Calculations with PBEsol in GPAW gave the shear modulus, longitudinal speed of sound, minimum direct gap and effective electron mass shown below for 9 crystals that contain boron.

```
crystal            shear modulus (GPa)  longitudinal speed of sound (km/s)  minimum direct gap (eV)  electron mass (mₑ)
AlB2As3 (Imm2)                      77                                6.78                    0.630               0.332
Al2BAsP2 (I-4m2)                    53                                7.37                    0.679               0.310
B4Sb2AsP (I-42m)                   108                                7.06                    0.746               0.304
GaCu2BSe4 (I-4)                     38                                4.86                    0.892               0.101
B2Te5 (I4/m)                        25                                3.14                    0.904               0.311
BSbO4 (I4_1/amd)                   127                                8.08                    1.696               0.275
BSbO4 (I-4)                         22                                3.96                    3.138               0.574
BAs (zinc blende)                  128                                7.73                    3.258               0.289
BP (zinc blende)                   163                               11.36                    3.381               0.311
```

Sorting by longitudinal speed of sound shows a tendency: a higher longitudinal speed of sound is usually paired with a higher shear modulus. One exception is Al2BAsP2 against AlB2As3: Al2BAsP2 has the higher longitudinal speed of sound (7.37 km/s against 6.78 km/s), yet its shear modulus is lower (53 GPa against 77 GPa). The extremes of shear modulus are 163 GPa for BP and 22 GPa for BSbO4 (I-4).